# Formation energies for crystals that contain indium

The table below lists the formation energies of 9 crystals that contain indium, calculated with PBEsol in the unnamed plane-wave code. Unlike the other columns, the mean atomic mass follows from the formula alone and was not calculated.

\begin{tabular}{lrr}
\hline
crystal & formation energy (eV/atom) & mean atomic mass (u) \\
\hline
In2TlP3 (P3m1) & -0.07 & 87.8 \\
AlGa3In2Sb6 (Cm) & -0.08 & 99.7 \\
In2NiAg (C2/m) & -0.08 & 99.1 \\
GaIn3Te4 (I422) & -0.21 & 115.6 \\
In2BiBr (Imm2) & -0.28 & 129.6 \\
AlGa2InAs4 (R3m) & -0.29 & 72.6 \\
Al2InAsN2 (P3m1) & -0.35 & 45.3 \\
InCuO (P-42m) & -0.37 & 64.8 \\
Al9In3S14 (Pm) & -0.81 & 39.9 \\
\hline
\end{tabular}

Of all entries, In2TlP3 has the highest formation energy (−0.07 eV/atom) and Al9In3S14 the lowest (−0.81 eV/atom). On the whole, the formation energy follows the mean atomic mass, with a higher mean atomic mass usually accompanied by a higher formation energy. Compared with In2TlP3, In2BiBr has the higher mean atomic mass (129.6 u against 87.8 u), but its formation energy, −0.28 eV/atom, is lower than the −0.07 eV/atom of In2TlP3.